The table below lists the defect formation energy and maximum shift of a host atom of 8 point defects in crystals that contain molybdenum, calculated with PBE+D3(BJ) in GPAW.

| crystal | crystal structure | defect | defect formation energy (eV) | max. shift of a host atom (Å) |
|---|---|---|---|---|
| TaMoS4 | P-3m1 | S vacancy (site 1 of 4), cell of 35 atoms | 3.22 | 0.37 |
| W3MoSe8 | P-6m2 | Se-on-W antisite (site 1 of 2), cell of 36 atoms | 4.68 | 0.18 |
| W3MoSe6S2 | P3m1 | Se vacancy (site 6 of 6), cell of 35 atoms | 3.01 | 0.09 |
| W3MoS8 | P-6m2 | S vacancy (site 2 of 4), cell of 47 atoms | 3.49 | 0.05 |
| WMoP2Cl2 | P3m1 | P vacancy (next to 3 W), cell of 23 atoms | 2.76 | 0.04 |
| TaMoSeS3 | P3m1 | Se-on-S antisite (site 2 of 3), cell of 24 atoms | 0.64 | 0.04 |
| Mo2SeS3 | Pmn2_1 | S-on-Se antisite, cell of 24 atoms | -0.52 | 0.02 |
| WMoSe4 | P-6m2 | W-on-Mo antisite, cell of 24 atoms | 0.35 | 0.00 |

Maximum shift of a host atom ranges from 0.00 Å for the W-on-Mo antisite in WMoSe4 up to 0.37 Å for the S vacancy in TaMoS4. Crystals with a higher defect formation energy mostly have a larger maximum shift of a host atom as well, though not in every case. One exception: the Se-on-W antisite in W3MoSe8 has the higher defect formation energy (4.68 eV against 3.22 eV for the S vacancy in TaMoS4), yet its maximum shift of a host atom (0.18 Å) is smaller than that of the S vacancy in TaMoS4 (0.37 Å).

Defect energies here are for neutral defects, with atoms exchanged with the pure elements.